### Computed distance to the site's neighbours, change in volume per atom and density of states near the Fermi level across zirconium-doped crystals

Here are 11 zirconium-doped crystals with their distance to the site's neighbours, change in volume per atom and density of states near the Fermi level, all calculated with HSE06 in the unnamed code.

```
crystal  crystal structure                      defect  mean distance to neighbours (Å)  change in volume (%)  DOS within 0.4 eV of the Fermi level (states/eV per atom)
MoN               P6_3/mmc  Zr-doped, cell of 72 atoms                           2.2410                   0.6                                                        0.3
TiS                WC type  Zr-doped, cell of 36 atoms                           2.5262                   1.3                                                        0.1
MoP2                Cmc2_1  Zr-doped, cell of 36 atoms                           2.5811                   2.0                                                        0.1
AuSn             NiAs type  Zr-doped, cell of 32 atoms                           2.8436                  -0.4                                                        0.3
NbCr2          cubic Laves  Zr-doped, cell of 24 atoms                           2.9030                   1.0                                                        0.6
Au5Sn                  R32  Zr-doped, cell of 24 atoms                           2.9212                  -0.4                                                        0.3
TiAg                P4/nmm  Zr-doped, cell of 32 atoms                           2.9316                   1.3                                                        0.3
Ti3In             P6_3/mmc  Zr-doped, cell of 24 atoms                           2.9837                   1.5                                                        0.7
YSi2              I4_1/amd  Zr-doped, cell of 30 atoms                           3.0103                  -1.1                                                        0.3
Nb2Ni               I4/mcm  Zr-doped, cell of 24 atoms                           3.0132                   1.0                                                        0.8
Ti2Sn             P6_3/mmc  Zr-doped, cell of 36 atoms                           3.0500                   0.9                                                        0.4
```

- The distance to the site's neighbours is largest for Zr-doped Ti2Sn, at 3.0500 Å, and smallest for Zr-doped MoN, at 2.2410 Å.
- On the whole, the density of states near the Fermi level rises with the distance to the site's neighbours: where the distance to the site's neighbours is larger, the density of states near the Fermi level tends to be higher too.
- Against this tendency, Zr-doped YSi2 has a larger distance to the site's neighbours than Zr-doped NbCr2 (3.0103 Å against 2.9030 Å) and yet a lower density of states near the Fermi level (0.3 states/eV per atom against 0.6 states/eV per atom).
- Zr-doped NbCr2 and Zr-doped TiAg have nearly the same distance to the site's neighbours, 2.9030 Å and 2.9316 Å, but their density of states near the Fermi level differs clearly: 0.6 states/eV per atom against 0.3 states/eV per atom.